We calculated the band gaps of 16 crystals that contain zinc with PBE0, using PySCF. The results are collected in the table. The crystal structures had been relaxed with PBEsol before these calculations. The mean atomic mass needed no calculation beyond the formula.

| crystal | mean atomic mass (u) | band gap (eV) |
|---|---|---|
| ZnSiN2 (P3m1) | 30 | 2.9 |
| ZnS (wurtzite) | 49 | 4.0 |
| Zn3CdS4 (Pm) | 55 | 3.4 |
| CdZnS2 (P3m1) | 60 | 3.0 |
| Zn3TeS2 (P3m1) | 65 | 1.8 |
| ZnSe (wurtzite) | 72 | 3.0 |
| Zn4TeSe3 (Pmm2) | 78 | 2.4 |
| ZnSnAs2 (I-42d) | 83 | 1.2 |
| ZnCdSe2 (P-4m2) | 84 | 2.3 |
| Zn2CdHgSe4 (P3m1) | 95 | 1.5 |
| ZnSnSb2 (I-42d) | 107 | 1.1 |
| ZnCdTe2 (P-4m2) | 108 | 2.4 |
| ZnCdSn2Sb4 (I-4) | 113 | 0.9 |
| ZnHg2Se3 (I-4m2) | 117 | 0.8 |
| ZnHgTeSe (P3m1) | 118 | 1.1 |
| HgZnTe2 (P3m1) | 130 | 1.5 |

Crystals with a higher mean atomic mass mostly had a smaller band gap, though not in every case. The trend did not hold for ZnCdTe2 and ZnSnAs2: ZnCdTe2 had the higher mean atomic mass (108 u, against 83 u for ZnSnAs2), but its band gap, 2.4 eV, was larger than that of ZnSnAs2, 1.2 eV. Likewise, HgZnTe2 had a higher mean atomic mass than ZnSnSb2, 130 u as opposed to 107 u, while the band gap of HgZnTe2 was larger than that of ZnSnSb2, 1.5 eV as opposed to 1.1 eV.